Calculated lattice parameter c and mean nearest-neighbour distance of crystals of space group I-4 that contain sulfur

This entry gives the calculated lattice parameter c and mean nearest-neighbour distance for 8 crystals of space group I-4 that contain sulfur, obtained with CHGNet 0.3.0 in the chgnet package. The formula of each crystal fixes its mean atomic mass, so this column is not a calculated result.

| crystal | mean atomic mass (u) | c (Å) | mean nearest-neighbour distance (Å) |
|---|---|---|---|
| Cu2HgSnS4 | 71.83 | 11.179 | 2.371 |
| ZnCuAgSnS4 | 60.47 | 11.254 | 2.370 |
| CdCu2SnS4 | 60.81 | 11.244 | 2.370 |
| MgCu2SnS4 | 49.79 | 11.196 | 2.351 |
| MnCu2SnS4 | 53.62 | 10.945 | 2.341 |
| Cu2ZnSnS4 | 54.93 | 10.871 | 2.338 |
| InCuGeS4 | 54.18 | 10.280 | 2.302 |
| ZnAlGaS4 | 41.48 | 10.576 | 2.299 |

The mean nearest-neighbour distance ranges from 2.299 Å for ZnAlGaS4 to 2.371 Å for Cu2HgSnS4. In most pairs of crystals, the one with the larger mean nearest-neighbour distance also has the larger lattice parameter c. One exception involves Cu2HgSnS4 and ZnCuAgSnS4. The mean nearest-neighbour distance of Cu2HgSnS4 (2.371 Å) exceeds that of ZnCuAgSnS4 (2.370 Å), while its lattice parameter c (11.179 Å) is smaller than that of ZnCuAgSnS4 (11.254 Å).